The following table holds calculated values of the electron affinity, ionisation energy and minimum direct gap for 9 films that contain sulfur. The calculations were done with PBEsol in GPAW. Before these calculations, the structures were relaxed with r2SCAN.

| crystal | crystal structure | film | electron affinity (eV) | ionisation energy (eV) | minimum direct gap (eV) |
|---|---|---|---|---|---|
| Ca3SeS2(11-20) | P-6m2 | 6.0 Å | 2.58 | 4.360 | 1.853 |
| NaYS2(11-20) | R-3m | 7.9 Å | 2.67 | 5.032 | 2.368 |
| NaLuSeS(110) | I4_1md | 11.9 Å | 2.86 | 4.936 | 2.080 |
| PbSO3(010) | P2_1/m | 10.6 Å | 2.86 | 5.776 | 2.914 |
| KBiS2(11-20) | R-3m | 10.4 Å | 3.21 | 4.350 | 1.140 |
| Zn2BeSe2S(11-20) | P3m1 | 9.5 Å | 3.42 | 5.777 | 2.360 |
| Cd3TeSeS(100) | Imm2 | 4.4 Å | 3.59 | 5.400 | 1.813 |
| Hg2TeS(11-20) | R3m | 6.6 Å | 4.41 | 5.221 | 0.807 |
| InTlS2(100) | I4/mcm | 11.6 Å | 4.83 | 5.811 | 0.984 |

The minimum direct gap ranges from 0.807 eV for Hg2TeS(11-20) to 2.914 eV for PbSO3(010). Where the minimum direct gap is larger, the electron affinity is mostly smaller. This does not hold for PbSO3(010) and Ca3SeS2(11-20). The minimum direct gap of PbSO3(010) is larger (2.914 eV against 1.853 eV), but its electron affinity is larger, at 2.86 eV against 2.58 eV.